Listed here are 8 crystals of space group P-6m2 with their density, lattice parameter a and band gap. The values come from calculations with r2SCAN+rVV10+SOC, run in the unnamed plane-wave code. Only the formula is needed for the mean atomic mass, which is therefore not a result of the calculations.

<table>
<tr><th>crystal</th><th>density (g/cm³)</th><th>a (Å)</th><th>mean atomic mass (u)</th><th>band gap (eV)</th></tr>
<tr><td>ZnPbS2</td><td>5.1</td><td>3.86</td><td>84</td><td>0.76</td></tr>
<tr><td>ZnSnTe2</td><td>4.9</td><td>4.27</td><td>110</td><td>0.91</td></tr>
<tr><td>NbWMo2S8</td><td>5.4</td><td>3.21</td><td>60</td><td>0.00</td></tr>
<tr><td>ZnSnSe2</td><td>4.7</td><td>3.97</td><td>86</td><td>0.42</td></tr>
<tr><td>WSeS</td><td>8.4</td><td>3.23</td><td>98</td><td>0.75</td></tr>
<tr><td>Cu2AgSn</td><td>8.4</td><td>4.08</td><td>88</td><td>0.00</td></tr>
<tr><td>AgPd2Sn</td><td>9.5</td><td>3.98</td><td>110</td><td>0.00</td></tr>
<tr><td>AgAu2Sn</td><td>12.2</td><td>4.22</td><td>155</td><td>0.00</td></tr>
</table>

In this set the lattice parameter a is largest for ZnSnTe2 (4.27 Å) and smallest for NbWMo2S8 (3.21 Å). The lattice parameter a and the mean atomic mass mostly rise together in this table. Against the trend, ZnSnSe2 combines a larger lattice parameter a than WSeS (3.97 Å versus 3.23 Å) with a lower mean atomic mass (86 u versus 98 u). Split by whether they contain sulfur, the crystals give mean lattice parameters a of 3.43 Å for the 3 that do and 4.10 Å for the others.